We consider 7 crystals of space group P2/m. Their Poisson's ratio, shear modulus and bulk modulus were calculated at the SevenNet-0 level with SevenNet and are listed in the table. The mean atomic mass needs no calculation, since it follows from the chemical formula alone.

| crystal | Poisson's ratio | shear modulus (GPa) | mean atomic mass (u) | bulk modulus (GPa) |
|---|---|---|---|---|
| Sn4Pb2Te3Se3 | 0.30 | 17.9 | 125.75 | 37.8 |
| Pb6SeS5 | 0.30 | 22.2 | 123.54 | 48.3 |
| Co3Ni4Ag | 0.35 | 61.4 | 64.93 | 185.6 |
| Fe2NiPt3 | 0.37 | 51.0 | 125.94 | 172.0 |
| NaLiSc2F8 | 0.38 | 15.7 | 22.65 | 59.4 |
| TaW3 | 0.42 | 45.5 | 183.12 | 281.7 |
| NbW2Mo | 0.42 | 41.6 | 139.13 | 262.4 |

A higher Poisson's ratio is mostly accompanied by a higher bulk modulus in this set, though not in every case. An example that departs from the trend is NaLiSc2F8. Its Poisson's ratio of 0.38 lies above the 0.35 of Co3Ni4Ag, yet its bulk modulus is lower: 59.4 GPa against 185.6 GPa.